### Crystals of three elements: Debye temperature and bulk modulus

Below are 11 crystals of three elements. For each, Debye temperature and bulk modulus were computed with PET-MAD-S 1.6 in UPET.

```json
[
  {"crystal": "TaSiC2 (R-3m)", "elastic Debye temperature (K)": 569.7, "bulk modulus (GPa)": 261.8},
  {"crystal": "ZnSiO3 (R3c)", "elastic Debye temperature (K)": 847.6, "bulk modulus (GPa)": 249.9},
  {"crystal": "W2SiGe (P-6m2)", "elastic Debye temperature (K)": 445.1, "bulk modulus (GPa)": 217.8},
  {"crystal": "Sc3AlN4 (Pmmm)", "elastic Debye temperature (K)": 942.3, "bulk modulus (GPa)": 208.9},
  {"crystal": "ZrSiC2 (P-4m2)", "elastic Debye temperature (K)": 512.5, "bulk modulus (GPa)": 170.2},
  {"crystal": "Al3CuRu2 (P4/mmm)", "elastic Debye temperature (K)": 523.3, "bulk modulus (GPa)": 167.6},
  {"crystal": "BiVO4 (Cmmm)", "elastic Debye temperature (K)": 436.5, "bulk modulus (GPa)": 156.6},
  {"crystal": "KTaS3 (cubic perovskite)", "elastic Debye temperature (K)": 370.3, "bulk modulus (GPa)": 90.1},
  {"crystal": "Si2P2O (Cmc2_1)", "elastic Debye temperature (K)": 506.8, "bulk modulus (GPa)": 38.4},
  {"crystal": "Ga2TeS2 (I4_1md)", "elastic Debye temperature (K)": 257.4, "bulk modulus (GPa)": 31.5},
  {"crystal": "Ca2BiCl (P3m1)", "elastic Debye temperature (K)": 115.7, "bulk modulus (GPa)": 25.4}
]
```

At the top for bulk modulus stands TaSiC2, with 261.8 GPa. At the bottom stands Ca2BiCl, with 25.4 GPa. Crystals with a higher bulk modulus tend to have a higher Debye temperature. W2SiGe breaks the tendency. With 217.8 GPa, its bulk modulus is higher than the 167.6 GPa of Al3CuRu2. Its Debye temperature of 445.1 K is lower than the 523.3 K of Al3CuRu2.